**Calculated electron affinity and band gap of films that contain germanium**

This table lists the electron affinity and band gap of 11 films that contain germanium. All values were calculated with HSE06@PBE in GPAW 26.7.0. A note on structures. These were relaxed with LDA before the calculations here.

| crystal | crystal structure | film | electron affinity (eV) | band gap (eV) |
|---|---|---|---|---|
| MgGeO3(11-20) | R-3 | 7.4 Å | 3.86 | 4.536 |
| GeSnS2(010) | Cm | 3.9 Å | 3.59 | 1.705 |
| SiGe3(10-10) | P6_3mc | 6.8 Å, H-capped | 3.18 | 1.736 |
| SiGe4(100) | C2/m | 11.4 Å, H-capped | 3.27 | 1.634 |
| ZnGeN2(100) | Pna2_1 | 13.5 Å | 3.96 | 2.419 |
| Zn2GeS4(101) | I-42m | 4.7 Å | 3.10 | 3.983 |
| SiGeSnN4(010) | P2_1/m | 4.7 Å | 5.46 | 1.062 |
| GeO2(101) | rutile | 4.8 Å | 4.21 | 5.325 |
| SiGe(001) | Pmma | 16.5 Å, H-capped | 3.51 | 1.370 |
| Ge5Te4S(010) | Cm | 6.1 Å | 4.08 | 0.746 |
| Ge2SiN4(010) | P2_1/m | 7.5 Å | 4.49 | 2.222 |

In this set, SiGeSnN4(010) has the largest electron affinity: 5.46 eV. Zn2GeS4(101) lies at the other end, with 3.10 eV. Now compare electron affinity and band gap. In this table there is no clear relation between them. Split the table in two. The 3 crystals that contain nitrogen have a mean electron affinity of 4.64 eV. The others have a mean of 3.60 eV.